Below you will find 9 crystals that contain gallium. Their formation energy, maximum zone-centre phonon frequency without LO shift and bulk modulus were computed with PBEsol in VASP.

```
crystal	structure	formation energy (eV/atom)	max. phonon at Γ, no LO shift (cm⁻¹)	bulk modulus (GPa)
GaCuS2	I-42d	-0.6177	355.3	87.6
Ga4InAs5	I-4m2	-0.2783	268.3	66.1
Al2GaInO6	Cm	-2.3708	766.1	161.0
GaSnTe2	P4/mmm	-0.2054	103.2	48.7
GaIn2P3	Imm2	-0.2577	360.5	71.6
Ga3Ni2	P-3m1	-0.4583	272.5	143.5
Ga3InSb4	P3m1	-0.0805	212.2	48.1
Sc2AlGaN4	P4/mmm	-1.3048	723.0	217.4
MgScGaSnN4	Pm	-0.7692	674.6	142.4
```

On the whole, a higher formation energy goes with a lower maximum zone-centre phonon frequency without LO shift in this table. Expect some exceptions. Compare GaIn2P3 with Ga3Ni2: GaIn2P3 has a higher formation energy (-0.2577 eV/atom versus -0.4583 eV/atom), and still its maximum zone-centre phonon frequency without LO shift of 360.5 cm⁻¹ is higher than the 272.5 cm⁻¹ of Ga3Ni2. Whether all of these crystals can be made is not something these calculations answer. Some of them exist only on paper so far.